The table below gives minimum direct gap and effective electron mass for 12 crystals with the half-Heusler structure. All values were obtained from PBEsol calculations carried out in Elk. The crystal structures had been relaxed with r2SCAN before these calculations.

| crystal | minimum direct gap (eV) | electron mass (mₑ) |
|---|---|---|
| TiCoSb | 1.765 | 2.11 |
| TiIrSb | 1.704 | 0.64 |
| ScPdP | 1.030 | 0.58 |
| ZrSO | 1.501 | 0.44 |
| ZrIrSb | 1.615 | 0.41 |
| NbRuBi | 1.471 | 0.30 |
| TaRuP | 1.438 | 0.29 |
| NbRuAs | 1.526 | 0.29 |
| TaRuAs | 0.879 | 0.23 |
| TiIrAs | 0.739 | 0.21 |
| HfIrSb | 0.915 | 0.18 |
| TaRuBi | 0.755 | 0.18 |

A larger minimum direct gap is mostly accompanied by a larger effective electron mass in this set, though not in every case. Compared with ScPdP, NbRuAs has a larger minimum direct gap (1.526 eV versus 1.030 eV) but an effective electron mass that is smaller (0.29 mₑ versus 0.58 mₑ), contrary to the general tendency. A mean minimum direct gap of 1.024 eV is found for the 3 crystals that contain tantalum, compared with 1.363 eV for the rest.